Calculations with RPBE in GPAW give the density of states near the Fermi level and mean nearest-neighbour distance of 9 films with (111) faces. The table collects the results.

```
crystal,crystal structure,film,DOS within 0.2 eV of the Fermi level (states/eV per atom),mean nearest-neighbour distance (Å)
Pd2Ir3(111),–,"11 Å, Pd at the surface",1.08,2.7054
Co(111),fcc,18.3 Å,1.10,2.4887
Ir(111),–,"11 Å, Ir at the surface",1.17,2.7070
Ir3Ru2(111),–,"11 Å, Ru at the surface",1.19,2.6664
Au2Rh3(111),–,"11 Å, Au at the surface",1.20,2.6749
Cu2Rh3(111),–,"11 Å, Cu at the surface",1.21,2.6712
Rh2Ir3(111),–,"11 Å, Rh at the surface",1.36,2.7070
Rh(111),–,"11 Å, Rh at the surface",1.59,2.6749
Ni2Rh3(111),–,"11 Å, Ni at the surface",1.85,2.6067
```

No clear connection between the mean nearest-neighbour distance and the density of states near the Fermi level can be seen here. The crystals Ir3Ru2(111) and Rh(111) have almost equal mean nearest-neighbour distance (2.6664 Å and 2.6749 Å). Yet their density of states near the Fermi level is clearly different (1.19 states/eV per atom and 1.59 states/eV per atom).